Crystals that contain iron compared by Young's modulus, elastic constant C44 and Poisson's ratio

Using SevenNet-l3i5 in SevenNet, we computed the Young's modulus, elastic constant C44 and Poisson's ratio of 13 crystals that contain iron. The table summarizes what came out.

```
crystal             Young's modulus (GPa)  C44 (GPa)  Poisson's ratio
Fe2Co2Ni (R3m)                      210.5       54.7             0.27
MnFeCo6 (Fm-3m)                     186.2      143.6             0.28
Fe8Co7Pt (P4/mmm)                   133.5      122.4             0.28
MnFe6Co (P4/mmm)                    156.5      112.3             0.29
FeCoNi3Pd3 (P-4m2)                  150.0       86.2             0.31
Mn6FeNi (Pm-3)                      224.6       69.1             0.33
FeCo3 (Cu3Au type)                  200.0      133.7             0.34
CrAlFe2 (Heusler)                   161.3       80.4             0.36
V6FeAu (Pm-3)                       138.6       55.7             0.37
Fe3Sb (Cu3Au type)                  102.1       35.4             0.37
CdFeCoPb (P4mm)                      52.4       19.1             0.41
FeNiRu2Si8 (R3m)                     60.1       51.9             0.43
FePdSi4 (R-3m)                       50.1       37.5             0.44
```

The table shows an inverse tendency between Poisson's ratio and elastic constant C44. A higher Poisson's ratio mostly comes with a lower elastic constant C44. FeCo3 and Fe2Co2Ni go against this tendency. The Poisson's ratio of FeCo3 (0.34) is higher than that of Fe2Co2Ni (0.27), yet its elastic constant C44 (133.7 GPa) is higher than the elastic constant C44 of Fe2Co2Ni (54.7 GPa). The highest elastic constant C44 in the table belongs to MnFeCo6, and the lowest elastic constant C44 belongs to CdFeCoPb. Averaged over the 7 crystals that contain cobalt, the elastic constant C44 is 96.0 GPa, compared with 55.0 GPa for the remaining crystals.